### Films with (010) faces, calculated minimum direct gap and mean nearest-neighbour distance

The 11 films with (010) faces in the table come with their minimum direct gap and mean nearest-neighbour distance. These are PBEsol results from the unnamed code.

```
crystal          crystal structure    film  minimum direct gap (eV)  mean nearest-neighbour distance (Å)
Sc2TiSiO7(010)                  Cm   4.3 Å                    3.317                                1.771
SrW2O6(010)                   C2/m   4.4 Å                    2.778                                1.884
ScAlN2(010)                 Pna2_1   6.8 Å                    2.368                                1.888
NbGaO4(010)                   P2/c  16.7 Å                    2.887                                1.899
AlGa3PN3(010)                   Cm   5.0 Å                    1.346                                1.930
Ta2WMoN4(010)                   Cm   6.1 Å                    0.214                                1.953
MgZnCdO3(010)                   Cm  10.0 Å                    1.307                                1.962
Zn2SeS(010)                     Cm   3.9 Å                    2.634                                2.275
AgSbSe(010)                   Pnma   4.3 Å                    0.421                                2.528
Cd4Se3S(010)                    Cm   8.5 Å                    1.621                                2.536
AlIn4Sb2P3(010)                R3m   6.4 Å                    0.479                                2.537
```

AlIn4Sb2P3(010) has the largest mean nearest-neighbour distance here (2.537 Å). Sc2TiSiO7(010) has the smallest (1.771 Å). The minimum direct gap and the mean nearest-neighbour distance tend to move in opposite directions. An example against the trend: Cd4Se3S(010) has a minimum direct gap of 1.621 eV, Ta2WMoN4(010) one of 0.214 eV. The mean nearest-neighbour distance of Cd4Se3S(010) is 2.536 Å, which is larger than 1.953 Å for Ta2WMoN4(010).